**Calculated Debye temperature, shear modulus, maximum zone-centre phonon frequency without LO shift and mean nearest-neighbour distance for crystals of space group C2/m that contain silver**

For 14 crystals of space group C2/m that contain silver I give here the Debye temperature, shear modulus, maximum zone-centre phonon frequency without LO shift and mean nearest-neighbour distance. The values come from my own calculations with EAM, run in LAMMPS 22 Jul 2025.

```
crystal,elastic Debye temperature (K),shear modulus (GPa),"max. phonon at Γ, no LO shift (cm⁻¹)",mean nearest-neighbour distance (Å)
Co2Cu4Ag,267.1,31,255.9,2.53
Cu6Ag,306.6,42,228.8,2.55
Co2Cu2Ag,266.0,31,232.3,2.57
CoCu2Ag,255.3,30,248.8,2.59
Cu2AgPt,249.7,42,239.5,2.64
CoCuAg2,289.0,43,225.4,2.72
CoAgAu2,223.0,41,193.5,2.72
Ag2Pt3,252.7,61,198.3,2.73
Ag3Mo5,349.7,72,240.9,2.74
AgAuPt2,213.1,46,188.8,2.77
AgAu3Pd4,213.7,37,179.4,2.79
AgAuPd2,226.8,39,187.5,2.79
AgAu3Pd2,202.2,36,167.3,2.82
Mg2Ag5,201.0,19,304.1,2.93
```

The highest Debye temperature in the table belongs to Ag3Mo5 (349.7 K), the lowest to Mg2Ag5 (201.0 K). A larger mean nearest-neighbour distance mostly goes with a lower Debye temperature in this table. The Debye temperature of Ag3Mo5 is higher than that of CoCu2Ag (349.7 K against 255.3 K), even though Ag3Mo5 has the larger mean nearest-neighbour distance (2.74 Å against 2.59 Å). Compare Ag2Pt3 and Ag3Mo5: similar mean nearest-neighbour distance, 2.73 Å and 2.74 Å, but distinctly different Debye temperature, 252.7 K and 349.7 K.